Effective electron mass and mean nearest-neighbour distance of crystals of three elements, calculated values

Calculations with RPBE in Quantum ESPRESSO 7.5 supply the effective electron mass and mean nearest-neighbour distance of the 9 crystals of three elements shown below. The values of mean atomic mass are taken from the formula of each crystal and were not calculated.

| crystal | electron mass (mₑ) | mean atomic mass (u) | mean nearest-neighbour distance (Å) |
|---|---|---|---|
| Y2Mg3As4 (P-43m) | 0.5 | 61 | 2.7714 |
| BaZrO3 (cubic perovskite) | 0.5 | 55 | 2.3071 |
| Li2IBr (P4/mmm) | 0.3 | 55 | 2.9379 |
| ScInN2 (P4/mmm) | 0.1 | 47 | 2.3119 |
| ZrGeO4 (I-4m2) | 0.6 | 38 | 1.9636 |
| HfTi3O8 (C222) | 0.8 | 38 | 1.9664 |
| YAlN2 (R-3m) | 0.3 | 36 | 2.2324 |
| ScAlO3 (R-3c) | 2.1 | 24 | 1.9446 |
| B4PN3 (P-43m) | 0.4 | 15 | 1.6743 |

- The mean nearest-neighbour distance ranges from 1.6743 Å for B4PN3 to 2.9379 Å for Li2IBr.
- Taken as a whole, the table shows a higher mean atomic mass for crystals whose mean nearest-neighbour distance is larger.
- The tendency does not hold for YAlN2 and ZrGeO4. With a mean nearest-neighbour distance of 2.2324 Å, YAlN2 lies above ZrGeO4 at 1.9636 Å, yet the mean atomic mass of YAlN2 is lower, with 36 u against 38 u.